Films with (100) faces: surface energy and net spin moment per atom

This table gives surface energy and net spin moment per atom for 9 films with (100) faces. None of these values are measured. They come from PBEsol calculations carried out in VASP.

| crystal | crystal structure | film | surface energy (J/m²) | net moment per atom (μB) |
|---|---|---|---|---|
| MnAs(100) | Pnma | 10.8 Å | 2.1 | 1.22 |
| Fe2Co4Ni(100) | C2/m | 5.0 Å | 2.9 | 1.84 |
| Li2CrF6(100) | P4_2/mnm | 9.1 Å | 0.9 | 0.22 |
| CoF2(100) | rutile | 9.2 Å | 0.7 | 1.00 |
| TiVO4(100) | Pmn2_1 | 7.4 Å | 0.4 | 0.17 |
| Tl2NiSnTe4(100) | I-42m | 12.5 Å | 0.3 | 0.15 |
| Fe2Ni5(100) | C2/m | 15.0 Å | 2.6 | 1.20 |
| TiAu2(100) | I4/mmm | 5.1 Å | 2.0 | 0.23 |
| MnFeGe4(100) | I422 | 5.8 Å | 1.5 | 0.57 |

The surface energy and the net spin moment per atom tend to go together in this table: a higher surface energy usually comes with a larger net spin moment per atom. The trend does not hold for TiAu2(100) and CoF2(100). The surface energy is 2.0 J/m² for TiAu2(100) and 0.7 J/m² for CoF2(100), while the net spin moment per atom is 0.23 μB and 1.00 μB respectively, so the net spin moment per atom of TiAu2(100) is smaller. Of the crystals in the table, 3 contain iron. Their mean net spin moment per atom is 1.20 μB, while the others average 0.50 μB.